## Crystals that contain iron: density and volume per atom

Below you'll find density and volume per atom for 9 crystals that contain iron. These are calculated values. I used the chgnet package with CHGNet 0.3.0. The mean atomic mass follows from the formula alone. The calculations don't give it.

```
crystal             density (g/cm³)  volume per atom (Å³)  mean atomic mass (u)
KFe2As2 (I4/mmm)               4.91                 20.32                 60.13
BaFeCoAs2 (I-4m2)              6.66                 20.03                 80.39
FeCuSeO (P3m1)                 5.39                 16.50                 53.59
Ca2NbFeO6 (P4/mmm)             4.25                 12.70                 32.49
FeCo2Pd (I4/mmm)               9.42                 12.34                 70.03
Fe7Pd (Cmmm)                   8.41                 12.28                 62.17
FeCoNiCu (Pmm2)                8.74                 11.26                 59.25
Fe3RhN (Pm-3m)                 8.41                 11.23                 56.89
FeCo3 (P-6m2)                  8.88                 10.88                 58.16
```

The volume per atom ranges from 10.88 Å³ for FeCo3 to 20.32 Å³ for KFe2As2. Crystals with a higher density mostly have a smaller volume per atom. It's a tendency, not a rule. Fe3RhN and FeCo2Pd are a counterexample. With 9.42 g/cm³ against 8.41 g/cm³, FeCo2Pd has the higher density. But its volume per atom is larger: 12.34 Å³, against 11.23 Å³ for Fe3RhN. FeCo2Pd is denser than Fe3RhN even though it has the larger volume per atom. The reason is that its atoms are heavier on average: 70.03 u against 56.89 u. There is a further exception in BaFeCoAs2 and Ca2NbFeO6. BaFeCoAs2 has the higher density (6.66 g/cm³ against 4.25 g/cm³), but its volume per atom of 20.03 Å³ is larger than the 12.70 Å³ of Ca2NbFeO6. The atoms of BaFeCoAs2 weigh 80.39 u on average, those of Ca2NbFeO6 only 32.49 u. So BaFeCoAs2 is denser, although its volume per atom is larger.

Keep in mind that some of these crystals exist only on paper. The calculations do not tell us whether all of them can be made.